# Summary of calculated electron affinity and band gap in films that contain gallium

We calculated the electron affinity and band gap of 9 films that contain gallium with vdW-DF2, using SIESTA 5.4.2, and collect the results here. The structures used here come from an earlier relaxation with PBEsol.

| crystal | crystal structure | film | electron affinity (eV) | band gap (eV) |
|---|---|---|---|---|
| Ga2O3(100) | C2/m | 17.9 Å | 5.246 | 2.155 |
| InGaZnO4(11-20) | R3m | 6.6 Å | 4.977 | 1.650 |
| GaInN2(010) | Cm | 8.4 Å | 4.939 | 0.756 |
| AlGaInN3(11-20) | P3m1 | 8.1 Å | 4.535 | 0.973 |
| Al2Ga2InP5(11-20) | R3m | 7.8 Å | 4.116 | 1.497 |
| GaN(10-10) | wurtzite | 5.5 Å | 4.068 | 1.882 |
| GaAgSe2(110) | I-42d | 4.2 Å | 3.997 | 2.190 |
| GaInSbAs(11-20) | R3m | 4.3 Å | 3.795 | 1.169 |
| GaInP2(110) | I-42d | 4.0 Å | 3.784 | 1.841 |

The electron affinity spans from 3.784 eV for GaInP2(110) to 5.246 eV for Ga2O3(100). Across the table, the band gap does not follow the electron affinity in any obvious way. For GaInSbAs(11-20) and GaInP2(110), the electron affinity hardly differs (3.795 eV against 3.784 eV), whereas the band gap does (1.169 eV against 1.841 eV).